The table below holds 8 films with (10-10) faces. Its columns give the work function and density of states near the Fermi level. The values come from calculations with r2SCAN+SOC in the unnamed code.

| crystal | crystal structure | film | work function (eV) | DOS within 0.2 eV of the Fermi level (states/eV per atom) |
|---|---|---|---|---|
| WB3(10-10) | R-3m | 7.5 Å | 5.52 | 0.296 |
| Ta3Nb2N5(10-10) | – | 7 Å, Nb at the surface | 4.17 | 0.406 |
| Ta3V2N5(10-10) | – | 7 Å, V at the surface | 3.98 | 0.489 |
| Ti2ReMoSi2(10-10) | – | 8 Å, Mo at the surface | 4.46 | 0.841 |
| TaN(10-10) | P-62m | 16.3 Å | 4.56 | 0.226 |
| AgPtBi2(10-10) | P-3m1 | 7.7 Å | 4.27 | 0.551 |
| Ti2ReWSi2(10-10) | – | 8 Å, W at the surface | 4.60 | 0.786 |
| TiReSi(10-10) | – | 8 Å, Re at the surface | 4.57 | 0.702 |

Compare the density of states near the Fermi level with the work function. No clear pattern connects the two in this table. The work function is largest for WB3(10-10) (5.52 eV). It is smallest for Ta3V2N5(10-10) (3.98 eV). Among the crystals that contain tantalum, 3 in all, the mean work function is 4.24 eV. Among the remaining ones it is 4.68 eV.